# Crystals of space group P2/m that contain tellurium and their calculated maximum atomic spin moment and lattice parameter a

Listed below are the maximum atomic spin moment and lattice parameter a of 6 crystals of space group P2/m that contain tellurium, as calculated in VASP with PBE. Unlike the other columns, the mean atomic mass is not calculated but is determined by the formula alone.

| crystal | max. spin moment of an atom (μB) | mean atomic mass (u) | a (Å) |
|---|---|---|---|
| ZrCrAgTe4 | 3.035 | 108.8 | 6.9059 |
| NaCrTeS4 | 2.860 | 47.3 | 6.4176 |
| Zr2MoSnTe8 | 1.103 | 118.2 | 6.6937 |
| IrMoTe2Se2 | 0.893 | 116.9 | 5.3552 |
| Co3PtTe4 | 0.708 | 110.3 | 5.3927 |
| Co3CuTe4 | 0.660 | 93.8 | 5.3232 |

A tendency can be observed for the lattice parameter a to be larger in crystals whose maximum atomic spin moment is larger, though not without exceptions. Compared with Zr2MoSnTe8, NaCrTeS4 has the larger maximum atomic spin moment (2.860 μB against 1.103 μB) and nevertheless the smaller lattice parameter a (6.4176 Å against 6.6937 Å), contrary to the tendency. The largest lattice parameter a in the table belongs to ZrCrAgTe4, at 6.9059 Å, while the smallest is that of Co3CuTe4, at 5.3232 Å.